### Calculated lattice parameter c, Poisson's ratio and density of crystals of space group P312

The table gives lattice parameter c, Poisson's ratio and density for 11 crystals of space group P312, calculated with PBEsol in VASP.

```
crystal	c (Å)	Poisson's ratio	density (g/cm³)
SrMnSeO6	5.3858	0.293	4.7
SrBiSbO6	5.3566	0.296	6.2
PbSbAsO6	5.4100	0.304	6.7
GaBiSeO6	4.9589	0.305	6.9
GaBiTeO6	4.9899	0.306	7.2
SrPtTeO6	5.3727	0.309	6.6
GaBiSO6	4.8984	0.310	6.7
GaWBiO6	4.9387	0.313	8.1
SrMnWO6	5.3458	0.315	5.9
BaBiAsO6	5.7256	0.316	6.2
CdSnPbCl6	5.9695	0.375	4.3
```

At the top of the range in Poisson's ratio stands CdSnPbCl6, with 0.375. At the bottom stands SrMnSeO6, with 0.293. The Poisson's ratio and the density appear unrelated across this table. In the series GaBiSO6 0.310, GaBiSeO6 0.305, GaBiTeO6 0.306, one element moves down a group, but the Poisson's ratio does not change in one direction throughout.